The table covers 13 crystals of space group R-3. Its columns give the band gaps, as calculated with LDA in FLEUR. The geometries come from an earlier relaxation with PBE. The mean atomic mass depends only on the formula. The calculations do not affect it. LDA usually gives band gaps that are smaller than those found by measurement.

| crystal | mean atomic mass (u) | band gap (eV) |
|---|---|---|
| Pr2TiAlO6 | 45.3 | 0.0 |
| Sn | 118.7 | 0.0 |
| Cu2IrOsO6 | 60.6 | 0.0 |
| AlGaSe3 | 66.7 | 0.0 |
| CdSnO3 | 55.8 | 0.8 |
| Li2NbBiO6 | 41.2 | 1.2 |
| La2TiSnO6 | 54.0 | 1.4 |
| KSbO3 | 41.8 | 2.5 |
| CaSnO3 | 41.4 | 2.8 |
| La2MgTiO6 | 44.6 | 3.1 |
| ScAlGa2O6 | 30.7 | 3.6 |
| AlGaO3 | 28.9 | 3.7 |
| Sc3GaO6 | 30.1 | 4.1 |

The table shows a tendency. The higher the mean atomic mass, the smaller the band gap, in most cases. Compare La2MgTiO6 and Li2NbBiO6. The mean atomic mass is 44.6 u for La2MgTiO6 and 41.2 u for Li2NbBiO6. The band gap is 3.1 eV for La2MgTiO6 and 1.2 eV for Li2NbBiO6. So La2MgTiO6 has the higher mean atomic mass but the larger band gap. The mean band gap is 2.9 eV for the 4 crystals that contain gallium. It is 1.3 eV for the rest.